We calculated the distance to the site's neighbours, density of states near the Fermi level and change in volume per atom of 11 point defects in crystals that contain tungsten with PBEsol, using the unnamed code, and collected the results in the table below.

```
crystal      crystal structure                                                              defect  mean distance to neighbours (Å)  DOS within 0.4 eV of the Fermi level (states/eV per atom)  change in volume (%)
Ta4Ru3W                 I4/mmm                                          Zr-doped, cell of 32 atoms                            2.766                                                      0.820                   0.5
Ti3WSi2Ge2                  Pm                                          Sb-doped, cell of 32 atoms                            2.871                                                      0.592                   1.9
HfTiW2Si4                   Pm                                          Ge-doped, cell of 32 atoms                            2.650                                                      0.560                   0.5
TaW2C                     R-3m                                          Al-doped, cell of 28 atoms                            2.931                                                      0.508                  -0.8
W6MoN7                   P-6m2                                                            4.76% Cl                            2.446                                                      0.505                   2.6
Ta2W3Si8Ge2               Fmm2                                                            16.7% Bi                            2.761                                                      0.259                   1.7
W4Si5Ge3                    Cm                                          Zr-doped, cell of 36 atoms                            2.711                                                      0.222                   1.5
ReWO6                     Pmma                                                            4.17% As                            2.091                                                      0.214                   2.0
Nb4WCN4                   P3m1                                           P-doped, cell of 40 atoms                            2.333                                                      0.209                   2.1
W4MoSi10                  Fmmm                                          Re-doped, cell of 45 atoms                            2.609                                                      0.135                  -0.2
WB4                       Immm  C-doped, +1.5% biaxial strain in the (001) plane, cell of 40 atoms                            1.888                                                      0.116                  -0.3
```

The data showed a general tendency for the density of states near the Fermi level to be higher where the distance to the site's neighbours was larger. The tendency did not hold for Al-doped TaW2C compared with Zr-doped Ta4Ru3W: with a larger distance to the site's neighbours (2.931 Å against 2.766 Å), Al-doped TaW2C had a lower density of states near the Fermi level, 0.508 states/eV per atom against 0.820 states/eV per atom.

The extremes of the distance to the site's neighbours were 2.931 Å for Al-doped TaW2C and 1.888 Å for C-doped WB4. Averaged over the 3 crystals that contain tantalum, the distance to the site's neighbours was 2.819 Å. The remaining crystals averaged 2.450 Å.